The table covers 6 crystals of three elements. Their elastic constant C12, elastic constant C13, elastic constant C33 and density were obtained from calculations with LDA in SIESTA 5.4.2.

| crystal | structure | C12 (GPa) | C13 (GPa) | C33 (GPa) | density (g/cm³) |
|---|---|---|---|---|---|
| B2PN | P3m1 | 85 | 60 | 682.44 | 3.2 |
| Mg3ZnO4 | P4/mmm | 70 | 100 | 317.54 | 4.6 |
| NaAgSe | P4/nmm | 32 | 40 | 70.60 | 5.3 |
| ZnSnO2 | I4mm | 130 | 58 | 164.17 | 5.7 |
| SnPbO2 | P4mm | 84 | 23 | 34.33 | 8.3 |
| LiNbO3 | R3c | 65 | 82 | 251.52 | 4.8 |

Elastic constant C33 and density mostly move in opposite directions in this set. ZnSnO2 and NaAgSe do not follow this: ZnSnO2 has the higher elastic constant C33 (164.17 GPa against 70.60 GPa), but its density is higher (5.7 g/cm³ against 5.3 g/cm³).